The table lists 9 films that contain indium with their minimum direct gap, electron affinity and ionisation energy. We calculated these values with PBEsol, using VASP. Structural relaxation preceded these calculations and used PBE.

| crystal | crystal structure | film | minimum direct gap (eV) | electron affinity (eV) | ionisation energy (eV) |
|---|---|---|---|---|---|
| ScInO3(100) | C2/m | 17.3 Å | 2.45 | 4.422 | 6.724 |
| GaInS3(010) | Cm | 7.6 Å | 1.64 | 4.628 | 6.263 |
| InN(11-20) | wurtzite | 7.1 Å | 0.60 | 4.897 | 5.406 |
| InCuSe2(110) | I-42d | 4.2 Å | 1.23 | 4.136 | 5.361 |
| Al2GaIn2As5(010) | Cm | 8.4 Å | 1.20 | 3.984 | 5.143 |
| AlIn4As5(010) | Cm | 8.6 Å | 0.93 | 4.107 | 5.035 |
| GaInAs2(11-20) | R3m | 8.4 Å | 0.90 | 4.082 | 4.981 |
| In4SbAsP2(010) | Cm | 10.9 Å | 0.68 | 4.244 | 4.923 |
| GaIn2Sb2As(11-20) | P3m1 | 9.0 Å | 0.73 | 3.999 | 4.728 |

A larger electron affinity usually goes with a higher ionisation energy in this set. The trend does not hold for In4SbAsP2(010) and Al2GaIn2As5(010). In4SbAsP2(010) has an electron affinity of 4.244 eV, which is larger than the 3.984 eV of Al2GaIn2As5(010). Its ionisation energy of 4.923 eV is still lower than the 5.143 eV of Al2GaIn2As5(010). The mean electron affinity is 4.083 eV over the 5 crystals that contain arsenic. It is 4.521 eV over the remaining crystals. Among these crystals, the electron affinity is largest for InN(11-20) (4.897 eV). It is smallest for Al2GaIn2As5(010) (3.984 eV).